Here we compare 9 point defects in crystals that contain zinc. For each one the table gives the substitution energy and density of states near the Fermi level. The values come from PBEsol calculations in VASP.

| crystal | crystal structure | defect | substitution energy (eV) | DOS within 0.4 eV of the Fermi level (states/eV per atom) |
|---|---|---|---|---|
| ZnSiBiAs | R3m | Sn-doped, cell of 28 atoms | 1.301 | 0.167 |
| La2Zn17 | R-3m | Zr-doped, cell of 38 atoms | 1.196 | 0.250 |
| ZnCuS2 | P3m1 | Au-doped, +2% biaxial strain in the (0001) plane, cell of 36 atoms | 0.670 | 0.494 |
| Ti2Zn | I4/mmm | Cu-doped, cell of 27 atoms | 0.190 | 0.911 |
| Zn2AuPtGe2 | R3m | Ga-doped, cell of 24 atoms | -0.236 | 0.377 |
| ZnSiP2 | R3m | Ge-doped, cell of 28 atoms | 1.730 | 0.256 |
| HfZn2 | cubic Laves | W-doped, cell of 24 atoms | 0.926 | 0.845 |
| CaZnNiP2 | I-4m2 | Fe-doped, cell of 25 atoms | 0.289 | 0.434 |
| ZnSnAs2 | R3m | C-doped, cell of 28 atoms | 2.735 | 0.163 |

The substitution energy of C-doped ZnSnAs2 is 2.735 eV. This is the highest value here. The lowest value belongs to Ga-doped Zn2AuPtGe2, at -0.236 eV. Crystals with a higher substitution energy mostly have a lower density of states near the Fermi level. Ga-doped Zn2AuPtGe2 has a substitution energy of -0.236 eV and a density of states near the Fermi level of 0.377 states/eV per atom. W-doped HfZn2 has a higher substitution energy, 0.926 eV. Its density of states near the Fermi level, 0.845 states/eV per atom, is nonetheless higher. This pair goes against the trend. We treat the defects as neutral. The energies refer to atoms exchanged with the pure elements.